This memo reports layer spacing, energy above the bulk and band gap for 8 sheets that contain indium. All values come from PBE+D3(BJ) calculations in the unnamed plane-wave code.

| crystal | form | layer spacing (Å) | energy above the bulk (J/m²) | band gap (eV) |
|---|---|---|---|---|
| In2Te3 | 3 layers | 9.442 | 0.5 | 0.0 |
| ScNb2InSe4S4 | 2 layers | 5.870 | 0.5 | 0.0 |
| ScInTe3 | 3 layers | 9.961 | 0.5 | 0.0 |
| GaInSeS | 3 layers | 8.007 | 0.3 | 0.8 |
| GaIn3Se4 | 2 layers | 8.249 | 0.3 | 1.0 |
| In2SeS | 3 layers | 8.226 | 0.3 | 1.0 |
| Al2GaInTeSe3 | 2 layers | 8.271 | 0.3 | 1.5 |
| In3TeSeS | 2 layers | 8.532 | 0.3 | 0.9 |

Averaged over the 3 crystals that contain gallium, the band gap is 1.1 eV. The other crystals average 0.4 eV. The band gap and the energy above the bulk mostly move in opposite directions across the table.